## Table of calculated band gap, surface energy and electron affinity for films that contain sulfur

For 9 films that contain sulfur, the band gap, surface energy and electron affinity were calculated with PBEsol+D3(BJ) using SIESTA. The results are collected in the following table.

| crystal | crystal structure | film | band gap (eV) | surface energy (J/m²) | electron affinity (eV) |
|---|---|---|---|---|---|
| Zn3SeS2(100) | Imm2 | 9.6 Å | 2.5 | 0.822 | 3.56 |
| In2S3(11-20) | R-3c | 6.6 Å | 0.8 | 0.797 | 5.24 |
| Zn3Cd2S5(11-20) | R3m | 5.9 Å | 2.5 | 0.761 | 3.63 |
| KBiS2(11-20) | R-3m | 8.3 Å | 1.9 | 0.713 | 2.46 |
| Cd2HgS3(11-20) | P3m1 | 6.2 Å | 1.6 | 0.704 | 3.92 |
| CdS(11-20) | wurtzite | 8.3 Å | 2.1 | 0.659 | 4.01 |
| CdZnS2(11-20) | P3m1 | 3.9 Å | 3.0 | 0.621 | 3.45 |
| MgHgS2(11-20) | R3m | 4.1 Å | 2.6 | 0.594 | 3.51 |
| HgS(110) | zinc blende | 8.3 Å | 1.0 | 0.516 | 4.68 |

Of the crystals in the table, Zn3SeS2(100) has the highest surface energy at 0.822 J/m², and HgS(110) the lowest at 0.516 J/m². The surface energy and the band gap do not appear to be related in any systematic way here. Among the crystals in the table, 3 contain mercury. Their mean surface energy is 0.605 J/m², while that of the rest is 0.729 J/m².